Using the chgnet package at the CHGNet 0.3.0 level, we have calculated the mean nearest-neighbour distance and density of 9 crystals of space group I-4m2. The results are collected in the table below. Values of the mean atomic mass are derived from the formula rather than from the calculations.

```
crystal,mean nearest-neighbour distance (Å),mean atomic mass (u),density (g/cm³)
ZrSiO4,1.85,30.55,4.3
AlGa2N3,1.94,34.74,5.1
AlGa2P3,2.38,43.23,3.4
GaSi,2.61,48.90,4.7
AlGa2AsP2,2.40,50.55,3.9
Sr4MgHf3O10,2.31,59.46,5.7
AlGa2As3,2.49,65.20,4.6
SiGe5,2.46,65.21,4.6
AlGa2Sb3,2.68,88.62,4.9
```

- On the whole, the data show a positive tendency, with a higher mean atomic mass mostly found alongside a larger mean nearest-neighbour distance.
- One exception is GaSi relative to Sr4MgHf3O10. The mean nearest-neighbour distance is 2.61 Å for GaSi and 2.31 Å for Sr4MgHf3O10, but the mean atomic mass of GaSi, 48.90 u, is lower than the 59.46 u of Sr4MgHf3O10.
- Values of the mean nearest-neighbour distance range from 1.85 Å for ZrSiO4 to 2.68 Å for AlGa2Sb3.